Calculated maximum shift of a host atom, outward shift of the neighbours and defect formation energy of silicon vacancies in crystals that contain germanium

The following table contains calculated maximum shift of a host atom, outward shift of the neighbours and defect formation energy for 12 silicon vacancies in crystals that contain germanium. All calculations used PBEsol and were run in the unnamed plane-wave code.

\begin{tabular}{lrrrrr}
\hline
crystal & crystal structure & defect & max. shift of a host atom (Å) & mean outward shift of neighbours (Å) & defect formation energy (eV) \\
\hline
Si2Ge & P3m1 & Si vacancy (site 6 of 8), cell of 47 atoms & 0.85 & 0.184 & 2.6 \\
Si2GeN4 & P2\_1/m & Si vacancy (site 2 of 2), cell of 41 atoms & 0.19 & 0.072 & 11.9 \\
SiGe3 & P-4m2 & Si vacancy, cell of 31 atoms & 0.37 & -0.345 & 2.7 \\
Ti8Si7Ge & Pmmm & Si vacancy (site 2 of 5), cell of 31 atoms & 0.11 & -0.027 & 2.1 \\
Y2SiGeO7 & Cm & Si vacancy, cell of 54 atoms & 0.59 & 0.142 & 16.0 \\
Si9Ge & Cm & Si vacancy (site 9 of 9), cell of 29 atoms & 0.47 & -0.285 & 3.4 \\
Co2SiGe & P2\_1 & Si vacancy (next to 7 Co, 5 Ge and 1 Si), cell of 31 atoms & 0.16 & -0.009 & 2.6 \\
Ti2Si3Ge & C2 & Si vacancy (next to 2 Ge, 3 Si and 5 Ti), cell of 35 atoms & 0.11 & -0.030 & 2.5 \\
CoIrSiGe & P2\_1 & Si vacancy, cell of 31 atoms & 0.21 & 0.037 & 1.8 \\
Ta2W3Si5Ge5 & Cm & Si vacancy (next to 1 Ge, 4 Si, 4 Ta and 1 W), cell of 44 atoms & 0.09 & 0.002 & 3.2 \\
Si3Ge4Sn & I2\_12\_12\_1 & Si vacancy (site 1 of 3), cell of 31 atoms & 0.40 & -0.284 & 2.3 \\
Ni6Pt2Si3Ge & Pm & Si vacancy (site 2 of 3), cell of 23 atoms & 0.18 & -0.018 & 2.4 \\
\hline
\end{tabular}

The values of outward shift of the neighbours span the interval between −0.345 Å, for the Si vacancy in SiGe3, and 0.184 Å, for the Si vacancy in Si2Ge. For the crystals considered here, knowing the outward shift of the neighbours gives little indication of the defect formation energy.

The defects considered are neutral. Defect energies are given with respect to the pure elements as the reservoirs for added or removed atoms.